For 11 point defects in crystals that contain silicon, we calculated the maximum atomic spin moment and density of states near the Fermi level. The calculations used r2SCAN and were carried out in VASP.

```
crystal    crystal structure                                       defect  max. spin moment of an atom (μB)  DOS within 0.4 eV of the Fermi level (states/eV per atom)
Fe5SiB2               I4/mcm                   Ni-doped, cell of 32 atoms                             2.549                                                       0.54
MnPd5Si               P4/mmm  Pd vacancy (11-fold site), cell of 27 atoms                             4.180                                                       0.35
Mn5Si3              P6_3/mcm                   Ga-doped, cell of 32 atoms                             3.387                                                       0.42
MnSi                   P2_13                 Mn vacancy, cell of 31 atoms                             2.489                                                       0.44
Fe6Si                   R-3m     far pair of Ru dopants, cell of 28 atoms                             2.704                                                       0.62
CuRh2Si              Heusler                   Ni-doped, cell of 32 atoms                             0.911                                                       0.45
Zr4Co7Si6              Im-3m                    W-doped, cell of 34 atoms                             0.671                                                       0.42
WSiGe                   Amm2                                       25% Mn                             1.628                                                       0.24
CoSi               CsCl type                   In-doped, cell of 32 atoms                             0.894                                                       0.52
MnCo2Si              Heusler                   Ge-doped, cell of 32 atoms                             3.199                                                       0.31
Si6Ge5C                 P3m1                    V-doped, cell of 36 atoms                             1.824                                                       0.14
```

There is no clear link between the maximum atomic spin moment and the density of states near the Fermi level in these crystals. On average, the maximum atomic spin moment is 3.314 μB for the 4 crystals that contain manganese. For the rest, it is 1.597 μB. At the top of the maximum atomic spin moment scale sits the Pd vacancy in MnPd5Si, with 4.180 μB. At the bottom sits W-doped Zr4Co7Si6, with 0.671 μB.